The table below lists the minimum direct gap, electron affinity and ionisation energy of 9 sheets that contain lead, all calculated with PBE0@PBE in GPAW. Before these calculations were made, each structure was relaxed using rev-vdW-DF2.

```
crystal          form  minimum direct gap (eV)  electron affinity (eV)  ionisation energy (eV)
Pb2TeSe  single layer                     1.89                     3.1                     4.9
PbSe         2 layers                     2.21                     2.9                     5.1
PbO          5 layers                     3.59                     2.2                     5.2
MgPbO2       2 layers                     3.29                     1.9                     5.2
SnPbO2       4 layers                     3.07                     3.4                     5.5
PbHClO       2 layers                     4.56                     2.4                     7.0
PbSeO3   single layer                     5.76                     1.6                     7.2
SnPbBr4  single layer                     4.23                     3.6                     7.4
PbBr2        2 layers                     4.35                     3.7                     7.9
```

The largest minimum direct gap in the table belongs to PbSeO3, at 5.76 eV, and the smallest to Pb2TeSe, at 1.89 eV. Crystals with a higher ionisation energy tend, on the whole, to have a larger minimum direct gap as well.

Compare SnPbBr4 with PbHClO: SnPbBr4 has the higher ionisation energy, 7.4 eV as against 7.0 eV, and yet its minimum direct gap (4.23 eV) is smaller than that of PbHClO (4.56 eV). A further case runs against the trend. For PbBr2 the ionisation energy is 7.9 eV and for PbSeO3 it is 7.2 eV, so PbBr2 has the higher ionisation energy. Even so, the minimum direct gap of PbBr2, 4.35 eV, is smaller than the 5.76 eV of PbSeO3.